Calculated mean nearest-neighbour distance and density for crystals that contain phosphorus

We calculated mean nearest-neighbour distance and density for 13 crystals that contain phosphorus. The method was PBE+D3(BJ) and the program was VASP 6.6.1. The results are collected in the table below. One column needs no calculation at all. The mean atomic mass comes straight from the chemical formula.

```
crystal     structure  mean atomic mass (u)  mean nearest-neighbour distance (Å)  density (g/cm³)
Hg6SbP          P-6m2                   170                                 3.05            12.01
SnPbP2           P3m1                    97                                 2.56             5.32
HgPCl             R3m                    89                                 2.27             5.41
AsPTeSe2           Cm                    78                                 2.52             5.58
ScIn2SbP2       P-6m2                    76                                 2.67             4.39
CuSbPBr          P3m1                    74                                 2.59             5.71
InP            P4/nmm                    73                                 2.68             5.67
Cu2PbP2Cl2       Fmm2                    67                                 2.33             5.03
SnP2           P2_1/m                    60                                 2.33             4.72
Al2SbP            R3m                    52                                 2.44             3.52
In2B4As3P3       Amm2                    49                                 2.06             4.53
AlBP2            P3m1                    25                                 2.12             2.96
AlB3P4           C2/m                    23                                 1.91             2.43
```

On the whole, a higher mean atomic mass goes with a larger mean nearest-neighbour distance in this table. A few crystals may not follow this. HgPCl and InP go against this tendency. HgPCl has the higher mean atomic mass of the two (89 u and 73 u), but its mean nearest-neighbour distance of 2.27 Å is smaller than that of InP, which is 2.68 Å. The mean nearest-neighbour distance is largest for Hg6SbP (3.05 Å) and smallest for AlB3P4 (1.91 Å).